### Calculated distance to the site's neighbours and change in volume per atom of point defects in crystals that contain germanium

Here we compare 9 point defects in crystals that contain germanium. For each one the table gives the distance to the site's neighbours and change in volume per atom. The values come from PBE calculations in CP2K 2026.2.

| crystal | crystal structure | defect | mean distance to neighbours (Å) | change in volume (%) |
|---|---|---|---|---|
| Ti3GeC2 | P6_3/mmc | 25% B | 2.203 | 2.2 |
| Si3Ge | Pm | In-doped, cell of 24 atoms | 2.561 | 2.1 |
| SiGe3 | P-4m2 | As-doped, cell of 32 atoms | 2.550 | 1.5 |
| Si2Ge | Cm | Ga-doped, cell of 24 atoms | 2.422 | 0.8 |
| GeSn | wurtzite | As-doped, cell of 48 atoms | 2.760 | 0.5 |
| Ge | P6_3/mmc | 6.25% Al, +2.4% biaxial strain in the (0001) plane | 2.491 | 0.2 |
| Ge4Sn | C2/m | 6.25% P | 2.528 | 0.0 |
| SiGe | zinc blende | 3.7% C | 2.052 | -2.4 |
| NaAlGe | P4/nmm | 25% Hf | 3.235 | -6.4 |

SiGe with 3.7% C shows the smallest distance to the site's neighbours, 2.052 Å. NaAlGe with 25% Hf shows the largest, 3.235 Å. The change in volume per atom neither rises nor falls in any clear way with the distance to the site's neighbours here.